### Crystals with the hcp structure, calculated lattice parameter c, density and mean nearest-neighbour distance

Below are 10 crystals with the hcp structure with their lattice parameter c, density and mean nearest-neighbour distance. Each value was computed in SIESTA at the vdW-DF-C09 level.

```
crystal  c (Å)  density (g/cm³)  mean nearest-neighbour distance (Å)
Tl        5.45             11.6                                3.402
Ag        4.71             10.6                                2.876
Ti        4.59              4.7                                2.843
Al        4.79              2.7                                2.825
Mg        5.17              1.8                                3.169
Y         5.60              4.8                                3.478
Cd        5.19              9.3                                2.987
Ir        4.42             22.4                                2.716
Ta        5.08             16.5                                2.874
Re        4.45             21.1                                2.735
```

In most cases, where the mean nearest-neighbour distance is larger, the lattice parameter c is larger. Not all pairs follow the trend. Ag has a larger mean nearest-neighbour distance than Al (2.876 Å vs. 2.825 Å). Its lattice parameter c is smaller, though: 4.71 Å vs. 4.79 Å. The lattice parameter c is largest for Y and smallest for Ir. The two values are 5.60 Å and 4.42 Å.